Calculations with PBE+D3(BJ) in the unnamed plane-wave code gave the band gap, layer spacing, energy above the bulk and mean nearest-neighbour distance of 12 sheets that contain platinum, which are collected in this table.

<table>
<tr><th>crystal</th><th>form</th><th>band gap (eV)</th><th>layer spacing (Å)</th><th>energy above the bulk (J/m²)</th><th>mean nearest-neighbour distance (Å)</th></tr>
<tr><td>Pt3Te2Se4</td><td>2 layers</td><td>0.000</td><td>14.6893</td><td>0.8</td><td>2.58</td></tr>
<tr><td>TiPtTe2Se2</td><td>2 layers</td><td>0.000</td><td>11.1872</td><td>0.6</td><td>2.61</td></tr>
<tr><td>Pt2TeSe3</td><td>2 layers</td><td>0.000</td><td>9.8032</td><td>0.8</td><td>2.57</td></tr>
<tr><td>CdPtSb3</td><td>3 layers</td><td>0.000</td><td>8.1937</td><td>0.9</td><td>2.84</td></tr>
<tr><td>Hf4PtSe2S8</td><td>2 layers</td><td>0.717</td><td>5.8645</td><td>0.4</td><td>2.51</td></tr>
<tr><td>PtSn2Se2S4</td><td>2 layers</td><td>0.959</td><td>5.6558</td><td>0.4</td><td>2.49</td></tr>
<tr><td>HfPt2S6</td><td>2 layers</td><td>0.980</td><td>5.4120</td><td>0.5</td><td>2.41</td></tr>
<tr><td>PtSnS4</td><td>2 layers</td><td>1.235</td><td>5.3371</td><td>0.4</td><td>2.43</td></tr>
<tr><td>PdPtCl4</td><td>2 layers</td><td>1.075</td><td>5.0106</td><td>0.4</td><td>2.31</td></tr>
<tr><td>PtSe2</td><td>2 layers</td><td>0.237</td><td>4.9795</td><td>0.7</td><td>2.52</td></tr>
<tr><td>PtTeSe</td><td>4 layers</td><td>0.000</td><td>4.9623</td><td>0.9</td><td>2.61</td></tr>
<tr><td>PtSeS</td><td>5 layers</td><td>0.000</td><td>4.7569</td><td>0.8</td><td>2.45</td></tr>
</table>

- The mean nearest-neighbour distance ranged from 2.31 Å for PdPtCl4 to 2.84 Å for CdPtSb3.
- Where the mean nearest-neighbour distance was larger, the band gap was usually smaller.
- PtSe2 and PtSeS went against this. With a mean nearest-neighbour distance of 2.52 Å, PtSe2 exceeded PtSeS, at 2.45 Å, yet the band gap of PtSe2 was 0.237 eV and thus larger than the 0.000 eV of PtSeS.